## Results for crystals that contain gold, volume per atom and density

For 8 crystals that contain gold, I calculated volume per atom and density with PET-OMat-S in UPET, and the table collects them. Mean atomic masses are taken from the formulas rather than calculated.

```
crystal     structure  mean atomic mass (u)  volume per atom (Å³)  density (g/cm³)
Cu5AuSn6        P-3m1                102.25                  20.1            8.444
ZnAu2SnSe4      I-42m                111.74                  27.0            6.873
Au2As2P          C2/m                114.95                  22.1            8.629
AuSe2            Pnnm                118.30                  27.2            7.209
Au8SO3          P-42m                137.98                  19.6           11.711
AgAu2Sn          Pmm2                155.13                  19.6           13.135
AgAu3Sb          P2/m                164.11                  21.4           12.722
Cs4Au7Sn2        R-3m                165.22                  33.1            8.296
```

Crystals with a larger volume per atom mostly have a lower density, though not in every case. An exception shows up with Cs4Au7Sn2, whose volume per atom of 33.1 Å³ is larger than that of ZnAu2SnSe4 (27.0 Å³). Its density, 8.296 g/cm³, is nonetheless higher than the 6.873 g/cm³ of ZnAu2SnSe4. It may look odd that Cs4Au7Sn2 is denser than ZnAu2SnSe4 when its volume per atom is larger. The explanation is the heavier atoms of Cs4Au7Sn2, 165.22 u on average against 111.74 u, and density is just that mass divided by the volume per atom.